This table holds calculated values, not measured ones: the volume per atom and density of 6 crystals that contain arsenic, obtained with r2SCAN in the unnamed code.

\begin{tabular}{lrrr}
\hline
crystal & structure & volume per atom (Å³) & density (g/cm³) \\
\hline
Ga4SbAs4N & R3m & 21.55 & 5.5 \\
Ga3InSb2As2 & P3m1 & 27.30 & 5.5 \\
AuSnAs & C2 & 25.20 & 8.6 \\
Ba2InAsO6 & P4/mmm & 13.69 & 6.8 \\
Al2In3Sb4As & Imm2 & 31.32 & 5.1 \\
RbCa2AsSe & I-4m2 & 40.60 & 2.6 \\
\hline
\end{tabular}

I find the largest volume per atom for RbCa2AsSe, 40.60 Å³, and the smallest for Ba2InAsO6, 13.69 Å³. Crystals with a larger volume per atom mostly have a lower density. Compare AuSnAs with Ga4SbAs4N. Although AuSnAs has the larger volume per atom, 25.20 Å³ against 21.55 Å³, its density of 8.6 g/cm³ is higher than that of Ga4SbAs4N, 5.5 g/cm³. I find AuSnAs denser than Ga4SbAs4N even though its volume per atom is larger. Its atoms weigh 130.2 u on average, against 71.4 u in Ga4SbAs4N, and this outweighs the extra volume.